A table of density and volume per atom for crystals of two elements

The values in the following table, the density and volume per atom of 19 crystals of two elements, were obtained from PET-OMAD-S calculations in UPET. Only the mean atomic mass is not a calculated result. It is obtained from the formula.

```
crystal               density (g/cm³)  mean atomic mass (u)  volume per atom (Å³)
Ti3Ga (Cu3Au type)              5.663                    53                 15.64
PdIr (P4/mmm)                  17.465                   149                 14.20
TiSi (Cmcm)                     4.341                    38                 14.53
SiO2 (P4_32_12)                 2.240                    20                 14.85
NbIn3 (Fm-3m)                   8.388                   109                 21.64
PtSi4 (Ccce)                    6.745                    61                 15.14
TiPd2 (I4/mmm)                  9.685                    87                 14.90
SiO2 (fluorite)                 4.248                    20                  7.83
Cu3Sb (Fm-3m)                   8.992                    78                 14.42
TaPd (P4/mmm)                  15.160                   144                 15.74
OsMo3 (Pm-3n)                  13.156                   120                 15.09
Al3Cu (R-3m)                    4.083                    36                 14.69
Ti2Ge (Fd-3m)                   5.331                    56                 17.48
TiO2 (P6_222)                   2.255                    27                 19.60
Al2Ru (antifluorite)            5.279                    52                 16.26
PdPt (I4_1/amd)                17.022                   151                 14.71
V3Mo (Fm-3m)                    7.667                    62                 13.47
WSe3 (P-1)                      7.912                   105                 22.08
NbTe2 (C2/m)                    7.587                   116                 25.40
```

The mean atomic mass does not follow the volume per atom in any clear way here. The largest volume per atom belongs to NbTe2 (25.40 Å³) and the smallest to SiO2 (fluorite) (7.83 Å³).